### Calculated lattice parameter a and density for crystals of the Cu3Au type

The following 14 crystals of the Cu3Au type were calculated with r2SCAN. The program was VASP. The table shows their lattice parameter a and density. The mean atomic mass is not a result of the calculations. It follows directly from the formula.

```json
[
  {"crystal": "TiO3", "mean atomic mass (u)": 23.97, "a (Å)": 3.186, "density (g/cm³)": 4.92},
  {"crystal": "RuS3", "mean atomic mass (u)": 49.31, "a (Å)": 3.916, "density (g/cm³)": 5.46},
  {"crystal": "Ni3Si", "mean atomic mass (u)": 51.04, "a (Å)": 3.467, "density (g/cm³)": 8.14},
  {"crystal": "Ni3Ge", "mean atomic mass (u)": 62.18, "a (Å)": 3.534, "density (g/cm³)": 9.36},
  {"crystal": "Mo3Si", "mean atomic mass (u)": 78.98, "a (Å)": 3.903, "density (g/cm³)": 8.83},
  {"crystal": "Mo3Br", "mean atomic mass (u)": 91.94, "a (Å)": 4.051, "density (g/cm³)": 9.19},
  {"crystal": "Sn3O", "mean atomic mass (u)": 93.03, "a (Å)": 4.416, "density (g/cm³)": 7.17},
  {"crystal": "Cu3Pt", "mean atomic mass (u)": 96.43, "a (Å)": 3.688, "density (g/cm³)": 12.77},
  {"crystal": "In3As", "mean atomic mass (u)": 104.85, "a (Å)": 4.632, "density (g/cm³)": 7.01},
  {"crystal": "Cs3Al", "mean atomic mass (u)": 106.43, "a (Å)": 6.315, "density (g/cm³)": 2.81},
  {"crystal": "RbIn3", "mean atomic mass (u)": 107.48, "a (Å)": 5.061, "density (g/cm³)": 5.50},
  {"crystal": "BiSe3", "mean atomic mass (u)": 111.47, "a (Å)": 4.542, "density (g/cm³)": 7.90},
  {"crystal": "Ta3N", "mean atomic mass (u)": 139.21, "a (Å)": 3.942, "density (g/cm³)": 15.09},
  {"crystal": "Ta3Br", "mean atomic mass (u)": 155.69, "a (Å)": 4.205, "density (g/cm³)": 13.91}
]
```

The lattice parameter a spans a range from 3.186 Å for TiO3 to 6.315 Å for Cs3Al. On the whole, the mean atomic mass is higher where the lattice parameter a is larger. This is a tendency, not a law. Not every pair follows this. In3As has a lattice parameter a of 4.632 Å, and Ta3N one of 3.942 Å. The mean atomic mass of In3As is lower, however, at 104.85 u compared with 139.21 u. The crystals RuS3 and Ta3N have almost equal lattice parameter a (3.916 Å and 3.942 Å). Yet their mean atomic mass is clearly different (49.31 u and 139.21 u).